### Band gap, lattice parameter a and density for a set of crystals of space group P2_1/c that contain arsenic

The following table gathers 7 crystals of space group P2_1/c that contain arsenic, together with their band gap, lattice parameter a and density as calculated at the r2SCAN level in VASP 6.6.1. The column with the mean atomic mass is derived from the formula and does not come from the calculations.

<table>
<tr><th>crystal</th><th>band gap (eV)</th><th>a (Å)</th><th>mean atomic mass (u)</th><th>density (g/cm³)</th></tr>
<tr><td>AgPbAsS3</td><td>1.584</td><td>6.0477</td><td>81.03</td><td>5.7</td></tr>
<tr><td>RuAs4</td><td>0.271</td><td>5.0502</td><td>80.15</td><td>7.1</td></tr>
<tr><td>BiAsO4</td><td>3.893</td><td>6.7620</td><td>57.98</td><td>7.1</td></tr>
<tr><td>CoAs2</td><td>0.198</td><td>5.8864</td><td>69.59</td><td>7.5</td></tr>
<tr><td>NiPtAs4</td><td>0.000</td><td>5.8839</td><td>92.24</td><td>9.0</td></tr>
<tr><td>TaAsO</td><td>0.000</td><td>6.0106</td><td>90.62</td><td>9.7</td></tr>
<tr><td>IrAs2</td><td>0.892</td><td>6.0935</td><td>114.02</td><td>10.7</td></tr>
</table>

- If you plot the band gap against the lattice parameter a, most points follow a rising trend, so a larger lattice parameter a usually means a larger band gap.
- You can see an exception in TaAsO and RuAs4: TaAsO has the larger lattice parameter a of the two, 6.0106 Å compared with 5.0502 Å, and still its band gap (0.000 eV) is smaller than that of RuAs4 (0.271 eV).
- Of all the crystals here, BiAsO4 has the largest lattice parameter a (6.7620 Å), while RuAs4 has the smallest (5.0502 Å).
- AgPbAsS3 and TaAsO have nearly equal lattice parameters a, 6.0477 Å and 6.0106 Å, yet quite different band gaps, 1.584 eV and 0.000 eV.